**Calculated maximum gap near the Fermi level and defect formation energy of hydrogen interstitials in crystals that contain oxygen**

The table lists maximum gap near the Fermi level and defect formation energy for 6 hydrogen interstitials in crystals that contain oxygen. All values were calculated with PBEsol in GPAW 26.7.0.

```
crystal    crystal structure                            defect  max. gap near the Fermi level (eV)  defect formation energy (eV)
SiGeSnO6                  P1  H interstitial, cell of 28 atoms                               2.538                          0.42
SnO2                P4_2/mnm  H interstitial, cell of 25 atoms                               1.095                          0.47
MgZn2O3                I-4m2  H interstitial, cell of 31 atoms                               1.277                          1.19
HfSi2GeO8               Pmm2  H interstitial, cell of 25 atoms                               2.766                          2.01
Al2O3                   R-3c  H interstitial, cell of 41 atoms                               2.623                          3.40
SiO2                P4_2/mnm  H interstitial, cell of 25 atoms                               5.421                          5.57
```

The defect formation energy ranges from 0.42 eV for the H interstitial in SiGeSnO6 to 5.57 eV for the H interstitial in SiO2. Crystals with a larger maximum gap near the Fermi level mostly have a higher defect formation energy too. Not every pair fits. For the H interstitial in SiGeSnO6 the maximum gap near the Fermi level is 2.538 eV, for the H interstitial in SnO2 it is 1.095 eV, so the H interstitial in SiGeSnO6 has the larger maximum gap near the Fermi level. Its defect formation energy, 0.42 eV, is still lower than that of the H interstitial in SnO2, 0.47 eV. All defects here are neutral. The energies refer to exchange of atoms with the pure elements.